**Calculated volume per atom, density of states near the Fermi level and density for crystals that contain sulfur**

This table holds calculated volume per atom, density of states near the Fermi level and density for 8 crystals that contain sulfur. The method was PBE+D3(BJ), and the program was VASP 6.6.1. The mean atomic mass column follows directly from each formula.

| crystal | structure | mean atomic mass (u) | volume per atom (Å³) | DOS within 0.2 eV of the Fermi level (states/eV per atom) | density (g/cm³) |
|---|---|---|---|---|---|
| MoSO | P4/nmm | 48.0 | 13.5 | 0.575 | 5.92 |
| Ti2TeSeS2 | P3m1 | 61.1 | 20.9 | 0.378 | 4.85 |
| NbPS4 | P-6m2 | 42.0 | 18.0 | 0.608 | 3.88 |
| TiMoS4 | P2/m | 45.3 | 17.8 | 0.540 | 4.23 |
| TiS2 | CdI2 type | 37.3 | 17.9 | 0.183 | 3.46 |
| TaMoTe2S2 | P-6m2 | 99.4 | 21.1 | 0.584 | 7.82 |
| TaS2 | R-3m | 81.7 | 18.8 | 0.478 | 7.23 |
| VWTe2S2 | P3m1 | 92.4 | 20.2 | 0.284 | 7.60 |

TaMoTe2S2 has the largest volume per atom in the table, 21.1 Å³. The smallest belongs to MoSO, with 13.5 Å³. Where the volume per atom is larger, the mean atomic mass is mostly higher too. An exception is NbPS4. Its volume per atom, 18.0 Å³, is larger than that of MoSO, 13.5 Å³, but its mean atomic mass, 42.0 u, is lower than the 48.0 u of MoSO.